Using the unnamed code at the HSE06 level, we obtain the ionisation energy, minimum direct gap and electron affinity of 10 films that contain germanium, listed in the table. We take the crystal structures as relaxed with PBEsol and do not relax them again.

| crystal | crystal structure | film | ionisation energy (eV) | minimum direct gap (eV) | electron affinity (eV) |
|---|---|---|---|---|---|
| Ge3F(111) | – | 10 Å, H-capped, F at the surface | 7.7 | 0.94 | 6.7 |
| GeSn2N4(010) | P2_1/m | 8.3 Å | 6.3 | 1.11 | 5.2 |
| Ge3Br(111) | – | 10 Å, H-capped, Br at the surface | 5.9 | 0.97 | 4.9 |
| ZnBeGeSnP4(100) | I-4 | 13.5 Å | 5.2 | 0.67 | 4.7 |
| GeO2(0001) | P3_121 | 17.1 Å | 9.7 | 5.22 | 4.6 |
| MgCd3Ge4N8(010) | – | 14 Å, Mg at the surface | 6.2 | 2.32 | 3.9 |
| Zr2Ge4SO11(10-11) | – | 12 Å, S at the surface | 7.2 | 3.90 | 3.4 |
| Zr2Ge4SeO11(10-11) | – | 12 Å, Se at the surface | 6.8 | 3.56 | 3.3 |
| LiGeBO4(100) | I-4 | 9.0 Å | 8.4 | 5.27 | 3.2 |
| Si2Ge(11-20) | P3m1 | 7.8 Å, H-capped | 5.1 | 1.85 | 3.2 |

Sorting by electron affinity, we find that the minimum direct gap mostly falls as the electron affinity rises. A comparison of GeO2(0001) and Si2Ge(11-20) runs against this tendency. GeO2(0001) has the larger electron affinity of the two (4.6 eV against 3.2 eV), while its minimum direct gap (5.22 eV) is larger than that of Si2Ge(11-20) (1.85 eV). GeSn2N4(010) and ZnBeGeSnP4(100) also depart from the tendency. GeSn2N4(010) has the larger electron affinity of the two, at 5.2 eV against 4.7 eV, yet its minimum direct gap of 1.11 eV is larger than the 0.67 eV of ZnBeGeSnP4(100). The mean minimum direct gap is 4.49 eV among the 4 crystals that contain oxygen and 1.31 eV among the others.